## Calculated densities for crystals that contain titanium

Here are calculated values for 13 crystals that contain titanium, covering densities, obtained with PBE using VASP. Unlike the other columns, the mean atomic mass is simply worked out from the formula.

| crystal | structure | mean atomic mass (u) | density (g/cm³) |
|---|---|---|---|
| TiB4 | P-6m2 | 18.22 | 3.3 |
| TiAl5 | P6/mmm | 30.46 | 2.9 |
| Ti4B | I-43m | 40.46 | 4.3 |
| TiMo3Si8 | P4/mmm | 46.70 | 5.7 |
| Ti2In | antifluorite | 70.18 | 5.2 |
| Ti5W | P4/mmm | 70.53 | 6.9 |
| TiPd3Ge | P4/mmm | 87.95 | 6.3 |
| TiIn4 | Pm-3m | 101.43 | 5.3 |
| TiPt | Pmma | 121.47 | 12.9 |
| TiW3Te | Pm-3m | 145.40 | 10.6 |
| TiW3 | P-6m2 | 149.85 | 15.0 |
| TiW3 | P6/mmm | 149.85 | 12.1 |
| TiPt3 | Cu3Au type | 158.28 | 17.1 |

On the whole, a higher mean atomic mass goes along with a higher density in this set. This does not hold for TiIn4 and Ti5W: the mean atomic mass of TiIn4 is higher (101.43 u compared with 70.53 u), but its density is lower, 5.3 g/cm³ against 6.9 g/cm³. The lower density of TiIn4 is explained entirely by how much room its atoms take up. Its volume per atom is 31.9 Å³, against 16.9 Å³ for Ti5W, and since density is mean atomic mass divided by that volume, this outweighs the heavier atoms of TiIn4. Looking at the density, the extremes are TiPt3 at 17.1 g/cm³ and TiAl5 at 2.9 g/cm³. The volumes from PBE are generally a little larger than measured ones, and the densities correspondingly a little too low.